Formation energy and net spin moment per atom of crystals that contain tantalum

For 8 crystals that contain tantalum, we collect here the formation energy and net spin moment per atom as obtained from PBE calculations carried out in VASP. The column for mean atomic mass is derived from the chemical formula rather than from the calculations.

| crystal | structure | mean atomic mass (u) | formation energy (eV/atom) | net moment per atom (μB) |
|---|---|---|---|---|
| TaAl2CoNi8 | P4/mmm | 63.62 | -0.415 | 0.11 |
| Ta3Mn8Al | P3m1 | 84.11 | -0.234 | 0.00 |
| Ta2V2Ni2C | I-4m2 | 84.74 | -0.381 | 0.00 |
| Ta4Mn9Co3 | P-6m2 | 87.19 | 0.042 | 1.17 |
| Ta6Ni16Ge7 | Fm-3m | 87.35 | -0.366 | 0.00 |
| Ta3Co5Si2 | P4/mbm | 89.37 | -0.390 | 0.07 |
| TaCoGe | Pnma | 104.17 | -0.418 | 0.00 |
| Ta3Ir4MoSi4 | Pm | 126.67 | -0.739 | 0.05 |

Knowing the mean atomic mass of a crystal in this set says little about its net spin moment per atom. The crystals Ta4Mn9Co3 and Ta6Ni16Ge7 have nearly the same mean atomic mass, 87.19 u and 87.35 u, yet their net spin moments per atom differ clearly, at 1.17 μB and 0.00 μB.